### Outward shift of the neighbours, defect formation energy and maximum shift of a host atom of aluminium vacancies

The data set covers 16 aluminium vacancies. For each of them it gives the outward shift of the neighbours, defect formation energy and maximum shift of a host atom, calculated with PET-OMat-S using UPET.

```json
[
  {"crystal": "Al3CoPtRh", "crystal structure": "P4mm", "defect": "Al vacancy (next to 4 Pt and 4 Rh), cell of 23 atoms", "mean outward shift of neighbours (Å)": -0.014, "defect formation energy (eV)": 1.64, "max. shift of a host atom (Å)": 0.07},
  {"crystal": "LaAl4Co", "crystal structure": "Pmma", "defect": "Al vacancy (next to 2 Co), cell of 23 atoms", "mean outward shift of neighbours (Å)": 0.037, "defect formation energy (eV)": 2.03, "max. shift of a host atom (Å)": 0.07},
  {"crystal": "Ta3Al5", "crystal structure": "Pmmm", "defect": "Al vacancy (site 3 of 4), cell of 31 atoms", "mean outward shift of neighbours (Å)": -0.027, "defect formation energy (eV)": 1.36, "max. shift of a host atom (Å)": 0.08},
  {"crystal": "TaAlCu2", "crystal structure": "P4/mmm", "defect": "Al vacancy, cell of 31 atoms", "mean outward shift of neighbours (Å)": -0.069, "defect formation energy (eV)": 1.74, "max. shift of a host atom (Å)": 0.08},
  {"crystal": "Al6Ag", "crystal structure": "C2/m", "defect": "Al vacancy (next to 3 Ag and 9 Al), cell of 27 atoms", "mean outward shift of neighbours (Å)": -0.050, "defect formation energy (eV)": 0.31, "max. shift of a host atom (Å)": 0.09},
  {"crystal": "AlCuPt2", "crystal structure": "Pmmm", "defect": "Al vacancy, +1% biaxial strain in the (100) plane, cell of 31 atoms", "mean outward shift of neighbours (Å)": -0.011, "defect formation energy (eV)": 3.02, "max. shift of a host atom (Å)": 0.10},
  {"crystal": "TiAl6W", "crystal structure": "C2/m", "defect": "Al vacancy (next to 8 Al, 2 Ti and 2 W), cell of 23 atoms", "mean outward shift of neighbours (Å)": -0.024, "defect formation energy (eV)": 1.59, "max. shift of a host atom (Å)": 0.10},
  {"crystal": "Al7Cu", "crystal structure": "Cmmm", "defect": "Al vacancy (next to 11 Al and 1 Cu), cell of 31 atoms", "mean outward shift of neighbours (Å)": -0.057, "defect formation energy (eV)": 0.42, "max. shift of a host atom (Å)": 0.11},
  {"crystal": "Al2O3", "crystal structure": "R-3", "defect": "Al vacancy (site 3 of 3), cell of 39 atoms", "mean outward shift of neighbours (Å)": 0.125, "defect formation energy (eV)": 10.83, "max. shift of a host atom (Å)": 0.16},
  {"crystal": "AlGa2Sb2P", "crystal structure": "P3m1", "defect": "Al vacancy, cell of 23 atoms", "mean outward shift of neighbours (Å)": -0.208, "defect formation energy (eV)": 2.38, "max. shift of a host atom (Å)": 0.21},
  {"crystal": "Al5GaN6", "crystal structure": "R3", "defect": "Al vacancy (site 3 of 3), cell of 47 atoms", "mean outward shift of neighbours (Å)": 0.181, "defect formation energy (eV)": 9.41, "max. shift of a host atom (Å)": 0.22},
  {"crystal": "Al4PN3", "crystal structure": "P3m1", "defect": "Al vacancy (site 3 of 4), cell of 31 atoms", "mean outward shift of neighbours (Å)": 0.168, "defect formation energy (eV)": 4.95, "max. shift of a host atom (Å)": 0.24},
  {"crystal": "AlGaO3", "crystal structure": "R3m", "defect": "Al vacancy (6-fold site), cell of 39 atoms", "mean outward shift of neighbours (Å)": 0.243, "defect formation energy (eV)": 10.53, "max. shift of a host atom (Å)": 0.29},
  {"crystal": "Al2GaSb3", "crystal structure": "Cm", "defect": "Al vacancy (site 1 of 3), cell of 35 atoms", "mean outward shift of neighbours (Å)": -0.277, "defect formation energy (eV)": 2.22, "max. shift of a host atom (Å)": 0.30},
  {"crystal": "Al4Cd", "crystal structure": "R-3m", "defect": "Al vacancy (next to 9 Al and 3 Cd), cell of 34 atoms", "mean outward shift of neighbours (Å)": -0.082, "defect formation energy (eV)": 0.46, "max. shift of a host atom (Å)": 0.37},
  {"crystal": "YAlIn2N4", "crystal structure": "P3m1", "defect": "Al vacancy, +1.5% biaxial strain in the (0001) plane, cell of 31 atoms", "mean outward shift of neighbours (Å)": 0.166, "defect formation energy (eV)": 6.74, "max. shift of a host atom (Å)": 0.43}
]
```

On the whole, outward shift of the neighbours follows defect formation energy: where the defect formation energy is higher, the outward shift of the neighbours tends to be larger. For the Al vacancy in AlGa2Sb2P and the Al vacancy in Ta3Al5 the tendency is reversed: defect formation energy 2.38 eV against 1.36 eV, outward shift of the neighbours -0.208 Å against -0.027 Å, so the Al vacancy in AlGa2Sb2P has the higher defect formation energy but the smaller outward shift of the neighbours.

The defects are neutral, and their energies are for atoms exchanged with the pure elements.